Mean nearest-neighbour distance and work function for a set of films that contain indium

For 18 films that contain indium, the table gives mean nearest-neighbour distance and work function. The values come from PBEsol calculations run in VASP.

| crystal | crystal structure | film | mean nearest-neighbour distance (Å) | work function (eV) |
|---|---|---|---|---|
| GaInN2(10-10) | R-3m | 4.5 Å | 1.9757 | 5.04 |
| CaIn(100) | I4/mmm | 3.6 Å | 3.0536 | 4.10 |
| GaInBi2(001) | P-4m2 | 14.4 Å | 2.9986 | 4.34 |
| ScIn2Se3(001) | – | 8 Å, In at the surface | 2.7338 | 4.31 |
| Sc2AlIn2N5(100) | C2/m | 4.6 Å | 2.0769 | 4.97 |
| InS(010) | Pnnm | 5.3 Å | 2.6357 | 4.55 |
| ScIn3(111) | – | 13 Å, In at the surface | 3.0717 | 4.12 |
| AlGaInN3(11-20) | P3m1 | 7.6 Å | 2.0385 | 4.62 |
| InCo2Au(100) | – | 7 Å, Co at the surface | 2.5406 | 4.61 |
| InAg2Sn(010) | – | 10 Å, In at the surface | 2.8655 | 4.22 |
| In2Ni2Si(0001) | – | 11 Å, Si at the surface | 2.4756 | 5.02 |
| InSb(100) | I-4m2 | 17.4 Å | 2.9694 | 4.23 |
| In2Au(111) | – | 11 Å, In at the surface | 2.8273 | 4.13 |
| In2AuSn2(010) | Fmm2 | 4.9 Å | 2.9665 | 4.25 |
| InNi2Sb(010) | Pmn2_1 | 12.2 Å | 2.5208 | 4.15 |
| InPd2(100) | Pnma | 5.6 Å | 2.6864 | 4.49 |
| La2Al3In3(0001) | – | 9 Å, In at the surface | 2.9507 | 3.70 |
| Ba3Mg8In4(100) | – | 7 Å, Mg at the surface | 3.0474 | 3.38 |

Crystals with a larger work function mostly have a smaller mean nearest-neighbour distance. GaInBi2(001) and In2Au(111) go against this: GaInBi2(001) has the larger work function of the two (4.34 eV against 4.13 eV), yet its mean nearest-neighbour distance is larger, 2.9986 Å against 2.8273 Å. The largest mean nearest-neighbour distance in the table belongs to ScIn3(111), at 3.0717 Å, and the smallest to GaInN2(10-10), at 1.9757 Å.